# Calculated surface energy, maximum atomic spin moment and band gap of films that contain tellurium

This section collects surface energy, maximum atomic spin moment and band gap for 6 films that contain tellurium. The values are results of PBE calculations carried out with GPAW 26.7.0.

```
crystal         crystal structure    film  surface energy (J/m²)  max. spin moment of an atom (μB)  band gap (eV)
Ce2TeO2(101)               I4/mmm   3.9 Å                   0.68                             0.888           0.00
CrTe(001)               rock salt  14.3 Å                   0.33                             3.552           0.00
MnNiTe2(10-10)              P-3m1  14.1 Å                   0.39                             3.719           0.00
MnFeTe2(10-10)              P-3m1   3.6 Å                   0.51                             3.752           0.00
MnCrTe2(110)               P4/mmm   8.6 Å                   0.31                             4.133           0.00
FeTe(10-10)             NiAs type  14.3 Å                   0.58                             2.327           0.00
```

Among these crystals, Ce2TeO2(101) has the highest surface energy (0.68 J/m²), while MnCrTe2(110) has the lowest (0.31 J/m²). When the crystals are compared pairwise, the one with the larger maximum atomic spin moment mostly has the lower surface energy. Not every pair follows the rule. For MnFeTe2(10-10) the maximum atomic spin moment is 3.752 μB and for CrTe(001) it is 3.552 μB, yet the surface energy of MnFeTe2(10-10) (0.51 J/m²) is higher than that of CrTe(001) (0.33 J/m²). The 3 crystals that contain manganese have a mean surface energy of 0.40 J/m², the others one of 0.53 J/m².